We calculate the elastic constant C11 and Young's modulus of 12 crystals of two elements. We use PET-OMat-S and run the calculations in UPET. The table below shows the results. The formula fixes the mean atomic mass. The calculations do not produce it.

```
crystal	C11 (GPa)	mean atomic mass (u)	Young's modulus (GPa)
SiC (R-3m)	494.6	20.05	424.50
Si9C (R3m)	163.3	26.48	146.27
GeC3 (P-4m2)	534.6	27.17	487.05
Al7Ni (P-6m2)	125.6	30.95	30.51
Co2Mo (P6_3/mmc)	359.6	71.27	275.28
Cu3Ru (R-3m)	295.5	72.93	181.71
TiMo2 (I4/mmm)	311.5	79.92	162.07
YSe (rock salt)	179.3	83.94	47.52
AlPd3 (I4/mcm)	250.8	86.56	123.23
Cu3Pt (Cu3Au type)	220.2	96.43	167.59
WP (WC type)	362.1	107.41	360.78
PdPt (P4/mmm)	294.6	150.75	125.05
```

At the top of the elastic constant C11 scale stands GeC3, with 534.6 GPa. At the bottom stands Al7Ni, with 125.6 GPa. Crystals with a higher Young's modulus mostly have a higher elastic constant C11 as well.

AlPd3 has a Young's modulus of 123.23 GPa and an elastic constant C11 of 250.8 GPa. Si9C has a higher Young's modulus, 146.27 GPa. Its elastic constant C11, 163.3 GPa, is nonetheless lower. This pair goes against the trend. Group the crystals. Those that contain carbon (3 of them) average 397.5 GPa in elastic constant C11. The remaining ones average 266.6 GPa.